Crystals that contain aluminium: formation energy and mean nearest-neighbour distance

VASP 6.6.1 was used to calculate formation energy and mean nearest-neighbour distance at the r2SCAN level for 11 crystals that contain aluminium, and the table reports the values obtained. The column for mean atomic mass is derived from the composition alone.

\begin{tabular}{lrrr}
\hline
crystal & mean atomic mass (u) & formation energy (eV/atom) & mean nearest-neighbour distance (Å) \\
\hline
V4AlGaBi2O16 (P1) & 40.6 & -2.31 & 1.806 \\
AlGa3Au2 (Pn-3m) & 105.0 & -0.29 & 2.620 \\
Al4Sb3As (Pm-3m) & 68.5 & 0.02 & 2.814 \\
AlSbO4 (P3\_121) & 35.5 & -2.11 & 1.772 \\
Al4GaAsP4 (Cm) & 37.6 & -0.68 & 2.375 \\
Hf3Ta3Al2C4 (P3m1) & 98.4 & -0.80 & 2.334 \\
AlCuIr (half-Heusler) & 94.2 & -0.01 & 2.447 \\
Al6NiCu2Ru3 (Cmmm) & 54.2 & -0.64 & 2.540 \\
AlGa3TlSb5 (R3m) & 104.9 & -0.15 & 2.681 \\
Al2Ga6AsP7 (P3m1) & 47.8 & -0.55 & 2.369 \\
AlInO3 (Cm) & 38.0 & -2.46 & 1.898 \\
\hline
\end{tabular}

The largest mean nearest-neighbour distance in the table belongs to Al4Sb3As (2.814 Å), the smallest to AlSbO4 (1.772 Å). Crystals with a larger mean nearest-neighbour distance mostly have a higher formation energy as well. Compare AlGa3Au2 (mean nearest-neighbour distance 2.620 Å, formation energy -0.29 eV/atom) with AlCuIr (mean nearest-neighbour distance 2.447 Å, formation energy -0.01 eV/atom). Here the crystal with the larger mean nearest-neighbour distance has the lower formation energy.